# Table of ionisation energy, mean nearest-neighbour distance, electron affinity and minimum direct gap for films with (10-10) faces

The table below lists the ionisation energy, mean nearest-neighbour distance, electron affinity and minimum direct gap of 14 films with (10-10) faces. All values were calculated with PBEsol in VASP.

```
crystal               crystal structure                     film  ionisation energy (eV)  mean nearest-neighbour distance (Å)  electron affinity (eV)  minimum direct gap (eV)
Al2GaB3N6(10-10)                   P31m                    4.3 Å                    5.00                               1.5777                   3.182                    1.934
ScAl2GaO6(10-10)                  P-3m1                   10.9 Å                    6.10                               1.8756                   3.697                    2.428
Mg4CdO5(10-10)                        –  14 Å, Cd at the surface                    5.50                               1.9804                   3.992                    1.506
Li2ZrF6(10-10)                    P-31m                   17.2 Å                    8.81                               1.9814                   2.038                    6.774
Al2Ga3SbAs3N3(10-10)               P31m                    5.1 Å                    4.74                               2.0765                   4.103                    0.706
Ce2ZrO6(10-10)                    P-3m1                    6.5 Å                    5.71                               2.1066                   3.723                    1.984
MgZn3Cd2S6(10-10)                  P31m                    5.9 Å                    6.21                               2.3144                   3.693                    2.548
GaInS3(10-10)                       R32                    7.4 Å                    6.27                               2.3518                   4.829                    1.460
ZnSe(10-10)                    wurtzite                   10.4 Å                    5.66                               2.3923                   3.963                    1.692
Zn3Te2S(10-10)                        –   11 Å, S at the surface                    5.43                               2.4478                   4.076                    1.351
Cd2SeS(10-10)                    P6_3mc                    3.7 Å                    5.63                               2.4760                   3.981                    1.647
AlSb(10-10)                    wurtzite                   15.1 Å                    4.84                               2.6476                   3.917                    1.020
MgTe(10-10)                      P6_3mc                   11.8 Å                    5.69                               2.7268                   3.778                    1.916
HgTe(10-10)                      P3_121                   14.3 Å                    4.90                               2.7412                   4.616                    0.280
```

The minimum direct gap mostly runs against the electron affinity, so that a larger electron affinity tends to come with a smaller minimum direct gap. AlSb(10-10) and Mg4CdO5(10-10) are one counterexample. The electron affinity of Mg4CdO5(10-10) (3.992 eV) is larger than that of AlSb(10-10) (3.917 eV), but the minimum direct gap of Mg4CdO5(10-10) (1.506 eV) is larger than that of AlSb(10-10) (1.020 eV).